A computational survey of formation energy, lattice parameter a and density in crystals of space group Cc

Using PBEsol within the unnamed code, we calculated the formation energy, lattice parameter a and density of 9 crystals of space group Cc. The results are collected in the table.

| crystal | formation energy (eV/atom) | a (Å) | density (g/cm³) |
|---|---|---|---|
| Ni3PdGe4 | −0.3823 | 6.972 | 8.6 |
| NiPd3Ge4 | −0.4528 | 7.067 | 9.1 |
| ThPbI2Br4 | −1.4173 | 7.328 | 5.4 |
| ThPbI5Br | −1.2348 | 7.523 | 5.6 |
| Si3Ge3N8 | −0.6761 | 8.019 | 4.3 |
| HfSi3Ge2N8 | −0.8610 | 8.057 | 5.1 |
| ZrSi3Ge2N8 | −0.8428 | 8.060 | 4.2 |
| Si3Ge2SnN8 | −0.5877 | 8.119 | 4.5 |
| ZnSnSbP | −0.0835 | 8.417 | 5.3 |

The lattice parameter a ranges from 6.972 Å for Ni3PdGe4 to 8.417 Å for ZnSnSbP. Crystals with a larger lattice parameter a tend to have a lower density. A counterexample is given by ZnSnSbP and Si3Ge3N8. With a lattice parameter a of 8.417 Å, ZnSnSbP exceeds Si3Ge3N8 (8.019 Å) in this respect, but its density, 5.3 g/cm³, is higher than the 4.3 g/cm³ found for Si3Ge3N8.